This table presents the electron affinity, minimum direct gap and ionisation energy of 9 films that contain indium. The values were computed with PBE+D3(BJ) using GPAW. The atomic positions and cell shapes had been optimized beforehand with PBEsol.

```json
[
  {"crystal": "AlIn4Sb3As2(010)", "crystal structure": "Cm", "film": "8.9 Å", "electron affinity (eV)": 3.671, "minimum direct gap (eV)": 1.057, "ionisation energy (eV)": 4.633},
  {"crystal": "Al2InAsP2(100)", "crystal structure": "Imm2", "film": "4.0 Å", "electron affinity (eV)": 3.683, "minimum direct gap (eV)": 2.013, "ionisation energy (eV)": 5.664},
  {"crystal": "In3As2P(11-20)", "crystal structure": "P3m1", "film": "8.5 Å", "electron affinity (eV)": 3.805, "minimum direct gap (eV)": 1.110, "ionisation energy (eV)": 4.915},
  {"crystal": "Ga2InAs2P(100)", "crystal structure": "Imm2", "film": "8.1 Å", "electron affinity (eV)": 3.940, "minimum direct gap (eV)": 1.226, "ionisation energy (eV)": 5.008},
  {"crystal": "In2SbAs(11-20)", "crystal structure": "R3m", "film": "6.7 Å", "electron affinity (eV)": 4.324, "minimum direct gap (eV)": 0.598, "ionisation energy (eV)": 4.609},
  {"crystal": "GaInAsN(11-20)", "crystal structure": "P3m1", "film": "7.5 Å", "electron affinity (eV)": 4.363, "minimum direct gap (eV)": 0.640, "ionisation energy (eV)": 4.997},
  {"crystal": "InCuSe2(110)", "crystal structure": "I-42d", "film": "10.2 Å", "electron affinity (eV)": 4.401, "minimum direct gap (eV)": 0.570, "ionisation energy (eV)": 4.971},
  {"crystal": "AgInTe2(11-20)", "crystal structure": "R3m", "film": "6.9 Å", "electron affinity (eV)": 4.527, "minimum direct gap (eV)": 0.375, "ionisation energy (eV)": 4.901},
  {"crystal": "InAgGe2O6(11-20)", "crystal structure": "R-3", "film": "10.4 Å", "electron affinity (eV)": 5.596, "minimum direct gap (eV)": 1.317, "ionisation energy (eV)": 6.856}
]
```

As a rule, those crystals whose ionisation energy is higher also have a minimum direct gap that is larger. Not every pair follows the trend. InCuSe2(110), whose ionisation energy is higher than that of AlIn4Sb3As2(010) (4.971 eV versus 4.633 eV), has a minimum direct gap of 0.570 eV, which is smaller than the 1.057 eV found for AlIn4Sb3As2(010). A further counterexample is provided by GaInAsN(11-20) and In3As2P(11-20). Although the ionisation energy of GaInAsN(11-20) is higher (4.997 eV against 4.915 eV), its minimum direct gap is smaller, at 0.640 eV as opposed to 1.110 eV for In3As2P(11-20).